**Table of effective hole mass and band gap for crystals that contain magnesium**

The following table holds the effective hole mass and band gap of 10 crystals that contain magnesium. The values come from calculations in GPAW with PBEsol. All calculations start from structures relaxed earlier with r2SCAN. The calculations do not determine the mean atomic mass, which the formula gives.

```
crystal	mean atomic mass (u)	hole mass (mₑ)	band gap (eV)
MgTe (zinc blende)	76	0.4	2.21
MgZnHgTe3 (Cm)	112	0.2	0.70
MgBe4CdTe6 (P3)	78	0.3	2.25
MgTaVO6 (Cm)	39	2.0	2.33
Mg3ZnSe4 (P-43m)	57	0.4	2.01
MgCd3Te2Se2 (P3m1)	97	0.2	0.43
Y2Mg3Bi4 (P-43m)	121	0.3	0.87
MgPb4Se2S3 (Cm)	111	0.2	0.61
CaMg2CdS4 (Cm)	41	1.6	2.36
Mg2Cd2Te2SeS (Pmm2)	80	0.3	1.04
```

The band gap ranges from 0.43 eV for MgCd3Te2Se2 to 2.36 eV for CaMg2CdS4. In most cases, a larger effective hole mass goes with a larger band gap. The tendency does not hold for Mg3ZnSe4 compared with MgBe4CdTe6. Although the effective hole mass of Mg3ZnSe4 is larger, at 0.4 mₑ against 0.3 mₑ, its band gap of 2.01 eV is smaller than the 2.25 eV of MgBe4CdTe6. The 4 crystals that contain selenium have a mean band gap of 1.02 eV, the others a mean of 1.79 eV.

Measured band gaps are usually larger than those from PBEsol.